# Computed longitudinal speed of sound, elastic constant C33 and formation energy for a set of crystals of three elements

Using CP2K at the LDA level, we have calculated the longitudinal speed of sound, elastic constant C33 and formation energy of 9 crystals of three elements. The results are collected in the table below.

```
crystal	longitudinal speed of sound (km/s)	C33 (GPa)	formation energy (eV/atom)
Ge2SnSe3 (P3m1)	3.95	58	-0.269
TlAgSe2 (I-42d)	3.23	66	-0.139
Cd3SeS2 (I-4m2)	4.03	74	-0.618
In6As5P (P3m1)	4.21	112	-0.207
Hg2SeS (R-3m)	3.42	113	-0.156
Al3AsP2 (I-4m2)	7.10	126	-0.585
CdZnS2 (P3m1)	4.73	137	-0.768
AlInP2 (P3m1)	5.89	162	-0.395
GaAlN2 (P3m1)	8.62	401	-1.287
```

TlAgSe2 shows the highest formation energy of the set (-0.139 eV/atom). At the other end lies GaAlN2, with -1.287 eV/atom. The formation energy and the longitudinal speed of sound broadly move in opposite directions: where the former is higher, the latter is usually lower. Comparing Al3AsP2 with CdZnS2 illustrates a departure from the trend. With a formation energy of -0.585 eV/atom against -0.768 eV/atom, Al3AsP2 might be expected to follow the pattern, yet its longitudinal speed of sound of 7.10 km/s is higher than the 4.73 km/s found for CdZnS2. Likewise, AlInP2 exceeds Cd3SeS2 in formation energy, with a higher value of -0.395 eV/atom against -0.618 eV/atom, whilst its longitudinal speed of sound of 5.89 km/s is higher than the 4.03 km/s obtained for Cd3SeS2. Averaged over the 3 crystals that contain aluminium, the formation energy is -0.756 eV/atom. For the other crystals the mean is -0.359 eV/atom.